**Crystals of space group P4/mmm: elastic constant C12 and volume per atom**

Here we look at 7 crystals of space group P4/mmm. Their elastic constant C12 and volume per atom were calculated with PET-MAD-S 1.6, using UPET, and are collected in the table.

```json
[
  {"crystal": "Sc2PBrCl2", "C12 (GPa)": 27.30, "volume per atom (Å³)": 24.0},
  {"crystal": "CaPb3Se2S2", "C12 (GPa)": 19.12, "volume per atom (Å³)": 27.4},
  {"crystal": "ScAs2S4I", "C12 (GPa)": 53.47, "volume per atom (Å³)": 27.5},
  {"crystal": "Cs2ScAgCl6", "C12 (GPa)": 18.47, "volume per atom (Å³)": 29.6},
  {"crystal": "LiCu4As2P", "C12 (GPa)": 40.22, "volume per atom (Å³)": 18.8},
  {"crystal": "Ta6PtRh", "C12 (GPa)": 268.22, "volume per atom (Å³)": 17.1},
  {"crystal": "HfTi3C4", "C12 (GPa)": 129.03, "volume per atom (Å³)": 10.8}
]
```

The volume per atom ranges from 10.8 Å³ for HfTi3C4 up to 29.6 Å³ for Cs2ScAgCl6. If we order the crystals by elastic constant C12, the volume per atom mostly falls along the list. Not every pair follows this. Although ScAs2S4I has a higher elastic constant C12 than Sc2PBrCl2 (53.47 GPa against 27.30 GPa), its volume per atom is larger (27.5 Å³ against 24.0 Å³). A mean volume per atom of 27.0 Å³ is found for the 3 crystals that contain scandium, and one of 18.5 Å³ for the rest.